Progress table: lattice parameter b and volume per atom of crystals of space group P2_1 that contain germanium

This report covers 12 crystals of space group P2_1 that contain germanium. For each of them I calculated the lattice parameter b and volume per atom with PBE in the unnamed code, and the table gives the values. The densities here are likely slightly too low, since PBE usually gives volumes slightly larger than measured.

| crystal | b (Å) | volume per atom (Å³) |
|---|---|---|
| SiGe | 5.602 | 21.97 |
| GeSnO4 | 4.944 | 17.15 |
| SiGeO4 | 5.115 | 15.47 |
| CoPtSiGe | 4.466 | 14.15 |
| Ru2SiGe | 4.816 | 13.96 |
| CoPdSiGe | 4.582 | 13.88 |
| NiRuGe2 | 4.831 | 13.81 |
| Ru4Si3Ge | 4.776 | 13.62 |
| CoIrSiGe | 4.646 | 13.06 |
| Ni4Si3Ge | 4.559 | 11.97 |
| CoNiSiGe | 4.554 | 11.94 |
| Co4Si3Ge | 4.482 | 11.25 |

I find the largest volume per atom for SiGe, at 21.97 Å³, and the smallest volume per atom for Co4Si3Ge, at 11.25 Å³. As far as I can see, the lattice parameter b tends to follow the volume per atom: where the volume per atom is larger, the lattice parameter b is usually larger too. I note an exception in CoPtSiGe compared with CoIrSiGe: its volume per atom is larger (14.15 Å³ versus 13.06 Å³), while its lattice parameter b is smaller (4.466 Å versus 4.646 Å). Replacing one element by the members below it in its group raises the volume per atom at every step: CoNiSiGe 11.94 Å³, CoPdSiGe 13.88 Å³, CoPtSiGe 14.15 Å³. The mean volume per atom differs between the two groups, at 12.86 Å³ for the 5 crystals that contain cobalt and 15.42 Å³ for all others.